The following values of transverse speed of sound, formation energy, Poisson's ratio and Young's modulus for 6 crystals that contain barium are calculated, not measured. The calculations used PBEsol as implemented in GPAW 26.7.0.

| crystal | structure | transverse speed of sound (km/s) | formation energy (eV/atom) | Poisson's ratio | Young's modulus (GPa) |
|---|---|---|---|---|---|
| BaSrTiO4 | I4mm | 3.4 | −3.0795 | 0.28 | 169 |
| Ba2BiPO6 | Fm-3m | 3.1 | −2.2068 | 0.29 | 191 |
| Ba2BiAsO6 | Fm-3m | 3.0 | −2.0085 | 0.29 | 178 |
| BaSrTe2O6 | Pm | 1.8 | −1.9995 | 0.34 | 49 |
| BaAgBi | P6_3/mmc | 1.8 | −0.6704 | 0.24 | 63 |
| BaSrPb4 | P2_1/m | 1.3 | −0.4551 | 0.31 | 39 |

The highest formation energy here belongs to BaSrPb4 (−0.4551 eV/atom), and the lowest to BaSrTiO4 (−3.0795 eV/atom). The formation energy and the transverse speed of sound tend to move in opposite directions across the table.